# Table of minimum direct gap and electron affinity for films that contain phosphorus

Here we compare 12 films that contain phosphorus. For each one the table gives the minimum direct gap and electron affinity. The values come from HSE06@PBE calculations in GPAW. PBE provides the relaxed structures. The calculations here start from them.

```
crystal           crystal structure                   film  minimum direct gap (eV)  electron affinity (eV)
AlPO4(001)                     P2_1                  4.5 Å                    7.358                   2.290
Ga3InP4(11-20)                 P3m1                  4.0 Å                    2.744                   3.527
Al2Ga3As3P2(100)               Imm2                  4.0 Å                    2.567                   3.417
Ga5SbP4(100)                   Imm2                  4.0 Å                    2.365                   3.490
K3GaP2(110)                    C2/c                  7.3 Å                    1.861                   2.177
Al2Ga2AsP3(010)                  Cm                  5.9 Å                    1.776                   4.298
GaBP2(11-20)                   P3m1                  8.8 Å                    1.742                   4.003
Al4GaP5(100)                    I-4                 13.1 Å                    1.692                   4.485
GaInP2(11-20)                   R3m                  6.1 Å                    1.417                   4.495
SrCd2P2(0001)                 P-3m1                 22.0 Å                    1.377                   3.251
AlGa5P6(010)                     Cm                  5.8 Å                    1.235                   4.803
In2PN(110)                        –  8 Å, N at the surface                    0.403                   5.078
```

The minimum direct gap of AlPO4(001) is 7.358 eV. This is the largest value here. The smallest value belongs to In2PN(110), at 0.403 eV. Crystals with a larger electron affinity mostly have a smaller minimum direct gap. An exception is Al2Ga2AsP3(010) against SrCd2P2(0001): Al2Ga2AsP3(010) has the larger electron affinity of the two (4.298 eV against 3.251 eV), yet its minimum direct gap of 1.776 eV is larger than that of SrCd2P2(0001) (1.377 eV).